For 15 crystals of space group P-3m1, the mean nearest-neighbour distance and density were calculated with vdW-DF3-opt1, using Quantum ESPRESSO 7.5, and are collected in the table that follows. It should be kept in mind that the mean atomic mass follows from the formula alone and is not a computed result.

```
crystal     mean nearest-neighbour distance (Å)  mean atomic mass (u)  density (g/cm³)
Sb2S3                                    2.7131                    68             4.61
Sb2Se3                                   2.8400                    96             5.83
Al3CoNi2                                 2.4590                    43             6.09
Sb2Te3                                   3.0391                   125             6.31
Ge2Sb2Te5                                2.9420                   114             6.37
In2Ge2Te5                                2.8928                   113             6.49
Al3Ni2Rh                                 2.5132                    50             6.69
Ba3ZrSn2O9                               2.2447                    59             6.82
Ti2Nb4C3                                 2.1594                    56             6.88
Nb4V2C3                                  2.1209                    57             7.30
Al2InNi3                                 2.4655                    57             7.38
Zr2Nb4C3                                 2.2130                    66             7.40
Ba3HfSn2O9                               2.2411                    65             7.54
Ta2Nb4C3                                 2.1862                    86            10.26
TiTa                                     2.8522                   114            10.88
```

The largest mean nearest-neighbour distance in the table belongs to Sb2Te3 (3.0391 Å), the smallest to Nb4V2C3 (2.1209 Å). A larger mean nearest-neighbour distance is generally accompanied by a higher mean atomic mass in this table. Consider, as a counterexample, Al3Ni2Rh and Ta2Nb4C3. The mean nearest-neighbour distance is 2.5132 Å for Al3Ni2Rh and 2.1862 Å for Ta2Nb4C3, whereas the mean atomic mass is 50 u and 86 u, so the mean atomic mass of Al3Ni2Rh is lower despite its larger mean nearest-neighbour distance. The series Sb2S3 2.7131 Å, Sb2Se3 2.8400 Å, Sb2Te3 3.0391 Å differs only in one element, taken from successive rows of the same group. Along it, the mean nearest-neighbour distance increases throughout.